**Overview of band gap and longitudinal speed of sound for crystals that contain calcium**

The table below gives the band gap and longitudinal speed of sound of 6 crystals that contain calcium, all calculated with PW91 in SIESTA.

| crystal | structure | band gap (eV) | longitudinal speed of sound (km/s) |
|---|---|---|---|
| Ca3GeN | Pm-3m | 0.000 | 5.983 |
| BaCaTi2O6 | P4mm | 1.911 | 5.512 |
| Ca3GeP | Pm-3m | 0.000 | 5.209 |
| Ca3GeAs | Pm-3m | 0.000 | 4.677 |
| CaGa2Se4 | I-4 | 2.264 | 3.205 |
| KCaI3 | P4/mbm | 3.768 | 2.787 |

If you compare two crystals, the one with the larger band gap usually has the lower longitudinal speed of sound. BaCaTi2O6 has a larger band gap than Ca3GeAs (1.911 eV against 0.000 eV), but its longitudinal speed of sound, 5.512 km/s, is higher than that of Ca3GeAs, 4.677 km/s. The longitudinal speed of sound ranges from 2.787 km/s for KCaI3 up to 5.983 km/s for Ca3GeN. Split the table into the 3 crystals that contain germanium and the rest, and the mean longitudinal speed of sound is 5.290 km/s in the first group and 3.835 km/s in the second.